Results for crystals that contain calcium: density, density of states near the Fermi level and mean nearest-neighbour distance

This table gives calculated values, not measured ones: the density, density of states near the Fermi level and mean nearest-neighbour distance of 16 crystals that contain calcium, obtained with r2SCAN in GPAW 26.7.0.

\begin{tabular}{lrrr}
\hline
crystal & density (g/cm³) & DOS within 0.2 eV of the Fermi level (states/eV per atom) & mean nearest-neighbour distance (Å) \\
\hline
Ca2LiAl (Heusler) & 1.7 & 0.55 & 3.3017 \\
Ca3Al (Fm-3m) & 2.0 & 0.69 & 3.4395 \\
CaSi2 (I4/mmm) & 2.2 & 0.36 & 2.4420 \\
CaAl2Si2 (P-3m1) & 2.4 & 0.09 & 2.6147 \\
Ca3Ga (Fm-3m) & 2.6 & 0.68 & 3.4042 \\
CaSi2 (P6/mmm) & 2.6 & 0.51 & 2.6193 \\
Ca4SnBi (P4mm) & 4.0 & 0.69 & 3.2110 \\
Ca2NbO4 (I4/mmm) & 4.2 & 0.38 & 2.0613 \\
CaGe2 (R-3m) & 4.3 & 0.13 & 2.7281 \\
CaSn (Cmcm) & 4.3 & 0.42 & 3.0867 \\
CaAg (Cmcm) & 4.6 & 0.57 & 3.0188 \\
CaIn2 (cubic Laves) & 5.6 & 0.47 & 3.2253 \\
CaPd2Si2 (I4/mmm) & 5.9 & 0.49 & 2.5785 \\
CaWO3 (cubic perovskite) & 7.4 & 0.32 & 2.1316 \\
CaTl3 (Cu3Au type) & 9.7 & 0.52 & 3.4028 \\
CaInAu2 (Heusler) & 10.7 & 0.35 & 3.0266 \\
\hline
\end{tabular}

A close match in mean nearest-neighbour distance (2.6147 Å for CaAl2Si2, 2.5785 Å for CaPd2Si2) comes with a clear difference in density of states near the Fermi level (0.09 states/eV per atom for CaAl2Si2, 0.49 states/eV per atom for CaPd2Si2). Where the mean nearest-neighbour distance is larger, the density of states near the Fermi level is mostly higher too. The tendency does not hold between CaInAu2 and CaPd2Si2: the mean nearest-neighbour distance is 3.0266 Å for CaInAu2 and 2.5785 Å for CaPd2Si2, but the density of states near the Fermi level is 0.35 states/eV per atom for CaInAu2 and 0.49 states/eV per atom for CaPd2Si2, so CaInAu2 has the lower density of states near the Fermi level.